For 6 crystals of space group P-3m1 that contain oxygen, the table gives the minimum direct gap, effective hole mass and effective electron mass. The calculations used WC as implemented in FLEUR. The crystal structures had been relaxed beforehand with PBEsol.

| crystal | minimum direct gap (eV) | hole mass (mₑ) | electron mass (mₑ) |
|---|---|---|---|
| Lu2GaInO6 | 1.11 | 0.560 | 0.2 |
| Ga2InBiO6 | 1.67 | 2.051 | 0.2 |
| Sc2GaInO6 | 2.12 | 0.678 | 0.3 |
| ScGa2InO6 | 2.30 | 2.107 | 0.3 |
| Al2GaInO6 | 2.75 | 1.454 | 0.3 |
| Mg2ZnO3 | 3.17 | 1.105 | 0.3 |

At 3.17 eV, the minimum direct gap of Mg2ZnO3 is the largest in the set. The minimum direct gap of Lu2GaInO6 is the smallest, at 1.11 eV. Crystals with a larger minimum direct gap mostly have a larger effective electron mass as well.